The table below lists the static permittivity, band gap and volume per atom of 11 crystals that contain magnesium, calculated with r2SCAN+D3(BJ) in the unnamed plane-wave code.

| crystal | structure | static relative permittivity | band gap (eV) | volume per atom (Å³) |
|---|---|---|---|---|
| MgGeO3 | Cmcm | 18.7 | 3.78 | 9.00 |
| MgTiZnSnO6 | R3 | 16.5 | 3.31 | 10.74 |
| La2MgGeO6 | R-3 | 24.6 | 4.89 | 11.61 |
| La2MgTiO6 | R-3 | 40.6 | 3.71 | 12.01 |
| MgAs2O6 | C2/m | 17.0 | 3.29 | 12.05 |
| KMgF3 | cubic perovskite | 6.0 | 8.41 | 12.45 |
| K2MgZnF6 | Fm-3m | 6.8 | 6.61 | 12.77 |
| MgSe | rock salt | 15.7 | 2.51 | 20.06 |
| MgGeP2 | I-42d | 10.5 | 1.69 | 21.73 |
| MgZnCd2Se4 | I-4 | 8.8 | 1.79 | 26.10 |
| MgZnCd2Te4 | I-4 | 9.5 | 1.80 | 32.49 |

The static permittivity ranges from 6.0 for KMgF3 to 40.6 for La2MgTiO6. In most cases, the crystals whose volume per atom is larger are those whose static permittivity is lower.

Not every pair fits. Take MgGeP2 (volume per atom 21.73 Å³, static permittivity 10.5) and KMgF3 (volume per atom 12.45 Å³, static permittivity 6.0): MgGeP2 has the larger volume per atom, yet its static permittivity is higher. The volume per atom is practically the same for La2MgTiO6 (12.01 Å³) and for MgAs2O6 (12.05 Å³). Even so, the static permittivity of La2MgTiO6 is 40.6 and that of MgAs2O6 is 17.0. On average, the static permittivity is 23.5 for the 5 crystals that contain oxygen. For the remaining crystals it is 9.6.